**Table of density, volume per atom and density of states near the Fermi level: crystals of three elements**

The density, volume per atom and density of states near the Fermi level of 13 crystals of three elements were computed in the unnamed plane-wave code at the HISS+SOC level and are listed here. Of the quantities shown, the mean atomic mass is the one set by the formula alone.

<table>
<tr><th>crystal</th><th>density (g/cm³)</th><th>volume per atom (Å³)</th><th>mean atomic mass (u)</th><th>DOS within 0.2 eV of the Fermi level (states/eV per atom)</th></tr>
<tr><td>Ti3MoN4 (P-6m2)</td><td>6.47</td><td>9.485</td><td>36.95</td><td>0.27</td></tr>
<tr><td>V6CN2 (P-31m)</td><td>6.30</td><td>10.118</td><td>38.41</td><td>0.29</td></tr>
<tr><td>TiV2C (Cmcm)</td><td>6.02</td><td>11.148</td><td>40.44</td><td>0.44</td></tr>
<tr><td>TiNiSi2 (Pmn2_1)</td><td>5.37</td><td>12.569</td><td>40.68</td><td>0.18</td></tr>
<tr><td>HfNiSi2 (Pmn2_1)</td><td>8.84</td><td>13.774</td><td>73.34</td><td>0.19</td></tr>
<tr><td>TaAlN (P4/nmm)</td><td>9.30</td><td>13.205</td><td>73.98</td><td>0.23</td></tr>
<tr><td>NiPtSi2 (Pmn2_1)</td><td>9.71</td><td>13.247</td><td>77.49</td><td>0.22</td></tr>
<tr><td>TiTaN (P4/nmm)</td><td>10.80</td><td>12.450</td><td>80.94</td><td>0.38</td></tr>
<tr><td>TaCrN (P4/nmm)</td><td>12.66</td><td>10.796</td><td>82.32</td><td>0.27</td></tr>
<tr><td>TaWN2 (P3m1)</td><td>13.38</td><td>12.188</td><td>98.20</td><td>0.57</td></tr>
<tr><td>Co2Sn3Pb (Fmm2)</td><td>10.53</td><td>17.899</td><td>113.53</td><td>0.30</td></tr>
<tr><td>Ta6RhIr (Pm-3)</td><td>17.07</td><td>16.795</td><td>172.60</td><td>0.26</td></tr>
<tr><td>RhIrW6 (Pm-3)</td><td>18.97</td><td>15.295</td><td>174.77</td><td>0.64</td></tr>
</table>

At 17.899 Å³, the volume per atom of Co2Sn3Pb is the largest in the set, and at 9.485 Å³, that of Ti3MoN4 is the smallest. Crystals with a larger volume per atom mostly have a higher mean atomic mass as well. Compare HfNiSi2 with TaWN2: the volume per atom is 13.774 Å³ against 12.188 Å³, while the mean atomic mass is 73.34 u against 98.20 u, so HfNiSi2 has the lower mean atomic mass despite the larger volume per atom. Likewise, the volume per atom of TiNiSi2 is larger than that of TaCrN, 12.569 Å³ against 10.796 Å³, yet the mean atomic mass of TiNiSi2 is lower, 40.68 u against 82.32 u.